Crystals that contain sulfur: calculated maximum atomic spin moments

For 6 crystals that contain sulfur, we calculated the maximum atomic spin moments with PBE, using GPAW, and the results are collected in the table below. All structures had previously been relaxed with LDA, a different method from the one used for the properties. The mean atomic mass is included for reference and is obtained from the formula alone, not from the calculations.

```
crystal    structure  max. spin moment of an atom (μB)  mean atomic mass (u)
MnS2            Pa-3                             1.078                 39.69
MgMn2S4       spinel                             1.975                 37.49
Cs2GaFeS4         C2                             3.350                 64.95
TaVS5           Pmm2                             0.581                 56.03
HfTaV2S8        P2/m                             1.049                 59.82
Cr2S3            R-3                             2.288                 40.03
```

The values of the maximum atomic spin moment span from 0.581 μB, found for TaVS5, to 3.350 μB, found for Cs2GaFeS4. The data give no clear sign that the mean atomic mass depends on the maximum atomic spin moment in this set.